### Computed longitudinal speed of sound, shear modulus and volume per atom in crystals of space group Fmmm

The table lists the longitudinal speed of sound, shear modulus and volume per atom of 7 crystals of space group Fmmm, calculated with PBEsol in VASP 6.6.1.

\begin{tabular}{lrrr}
\hline
crystal & longitudinal speed of sound (km/s) & shear modulus (GPa) & volume per atom (Å³) \\
\hline
CaCu2Si2 & 6.2 & 59 & 15.797 \\
TaMo2 & 5.6 & 108 & 15.992 \\
BaAl4 & 5.3 & 32 & 22.938 \\
Cr2Pd3Pt3 & 5.0 & 103 & 14.201 \\
Pd3PtS4 & 4.6 & 23 & 18.360 \\
Cs2AgAuO2 & 2.5 & 10 & 26.223 \\
Cs2Pt3S4 & 2.3 & 10 & 26.407 \\
\hline
\end{tabular}

The volume per atom ranges from 14.201 Å³ for Cr2Pd3Pt3 to 26.407 Å³ for Cs2Pt3S4. On the whole, the crystals whose shear modulus is higher are those whose volume per atom is smaller. The trend does not hold everywhere. Compared with CaCu2Si2, TaMo2 has a higher shear modulus (108 GPa against 59 GPa), but its volume per atom is larger (15.992 Å³ against 15.797 Å³).